**Films with (001) faces: work function and maximum atomic spin moment**

This table holds calculated work function and maximum atomic spin moment for 7 films with (001) faces. The calculations used PBE as implemented in GPAW with local orbitals.

| crystal | crystal structure | film | work function (eV) | max. spin moment of an atom (μB) |
|---|---|---|---|---|
| Mn2As(001) | P4/nmm | 12.6 Å | 3.588 | 3.3 |
| Fe2CuAuP2(001) | – | 8 Å, P at the surface | 4.133 | 3.0 |
| Fe(001) | bcc | 15.6 Å | 3.345 | 2.8 |
| MnSi(001) | P2_13 | 6.8 Å | 4.247 | 2.8 |
| Co2Ir(001) | C2/c | 4.2 Å | 5.029 | 1.8 |
| CoCu2(001) | I4/mmm | 16.9 Å | 4.203 | 1.6 |
| GaMo4S8(001) | F-43m | 14.7 Å | 5.157 | 0.2 |

Where the maximum atomic spin moment is larger, the work function is usually smaller. One case against the trend: for Fe2CuAuP2(001) the maximum atomic spin moment is 3.0 μB and the work function is 4.133 eV, for Fe(001) the maximum atomic spin moment is 2.8 μB and the work function is 3.345 eV. The larger maximum atomic spin moment here comes with the larger work function. The largest maximum atomic spin moment belongs to Mn2As(001), at 3.3 μB. The smallest maximum atomic spin moment belongs to GaMo4S8(001), at 0.2 μB.